Listed: effective electron mass, band gap and effective hole mass of 9 crystals that contain boron, computed with PBE+D3(BJ) in CP2K. Prior to these calculations, all structures had been relaxed with PBEsol. The mean atomic mass is not a calculated result. It follows from the formula.

| crystal | structure | electron mass (mₑ) | band gap (eV) | hole mass (mₑ) | mean atomic mass (u) |
|---|---|---|---|---|---|
| GaBTeO2 | Cc | 0.24 | 1.04 | 0.42 | 48.0 |
| GaB3P4 | P-43m | 0.24 | 0.46 | 0.25 | 28.3 |
| GaBP2 | P-4m2 | 0.25 | 0.37 | 0.24 | 35.6 |
| BP | zinc blende | 0.30 | 1.36 | 0.28 | 20.9 |
| Al3In2BN6 | P1 | 0.30 | 2.36 | 1.82 | 33.8 |
| B2SbP | R3m | 0.30 | 0.39 | 0.26 | 43.6 |
| GaBSeO2 | Ima2 | 0.36 | 0.88 | 2.48 | 38.3 |
| GaBSO2 | Ima2 | 0.37 | 1.60 | 3.26 | 28.9 |
| AlGaB2N4 | Cm | 0.73 | 4.02 | 0.69 | 21.8 |

At 4.02 eV, the band gap of AlGaB2N4 is the largest in the table. The smallest is that of GaBP2, at 0.37 eV. A larger band gap mostly goes with a larger effective hole mass here. Compare BP (band gap 1.36 eV, effective hole mass 0.28 mₑ) with GaBSeO2 (band gap 0.88 eV, effective hole mass 2.48 mₑ). BP has the larger band gap, yet the smaller effective hole mass. A mean band gap of 0.65 eV is found for the 4 crystals that contain phosphorus, against 1.98 eV for the rest.